Calculations with PET-OMat-S in UPET 0.3.1 gave the mean nearest-neighbour distance and formation energy shown here. The set covers 12 crystals of four elements.

| crystal | mean nearest-neighbour distance (Å) | formation energy (eV/atom) |
|---|---|---|
| MnFeCo3Ni3 (R-3m) | 2.4970 | −0.030 |
| Al5GaAs3P3 (Cm) | 2.4107 | −0.519 |
| CoCuSbAs (P3m1) | 2.4764 | −0.072 |
| ScAlBN3 (P-3m1) | 1.7632 | −0.632 |
| MnFe4SiB2 (I4/mcm) | 2.1086 | −0.379 |
| HfW2MoN4 (Pm) | 2.1955 | −0.684 |
| Mg2SiGeN4 (P2_1) | 1.8641 | −0.926 |
| YMgBiSb (P4/nmm) | 3.1110 | −0.543 |
| Cu3Au2PdSn2 (Pm) | 2.7226 | −0.124 |
| ZrCo6Si2Sn4 (P-6m2) | 2.5701 | −0.196 |
| NiPt7Si7Ge (Pm) | 2.4087 | −0.609 |
| Ta5WC2N4 (Cm) | 2.0851 | −0.823 |

A higher formation energy usually goes with a larger mean nearest-neighbour distance in this table. Compare CoCuSbAs and YMgBiSb. CoCuSbAs has the higher formation energy, −0.072 eV/atom against −0.543 eV/atom. Its mean nearest-neighbour distance, 2.4764 Å, is still smaller than the 3.1110 Å of YMgBiSb. The formation energy spans from −0.926 eV/atom for Mg2SiGeN4 to −0.030 eV/atom for MnFeCo3Ni3.